For 12 crystals of space group C2/m, the minimum direct gaps have been calculated with LDA, using FLEUR. The results are collected in the table below. The geometries were not relaxed in the present calculations. They had been relaxed earlier with PBEsol. Unlike the other columns, the mean atomic mass was not calculated but derived from the formula.

\begin{tabular}{lrr}
\hline
crystal & mean atomic mass (u) & minimum direct gap (eV) \\
\hline
Sc4GaN5 & 32 & 1.2 \\
TiZnO3 & 32 & 3.5 \\
ScAlInN3 & 38 & 2.0 \\
Sc5In2N7 & 39 & 0.8 \\
Ti2Ag5F13 & 44 & 1.7 \\
AlIn4N5 & 56 & 0.7 \\
Ba2LaNbO6 & 60 & 3.2 \\
K4AlAgSn2 & 66 & 0.5 \\
Hf4SnO10 & 66 & 2.6 \\
Ba2LaTaO6 & 69 & 3.7 \\
Ba2TaBiO6 & 76 & 2.4 \\
KHgS & 91 & 1.0 \\
\hline
\end{tabular}

Within this set of crystals, the minimum direct gap gives no reliable indication of the mean atomic mass.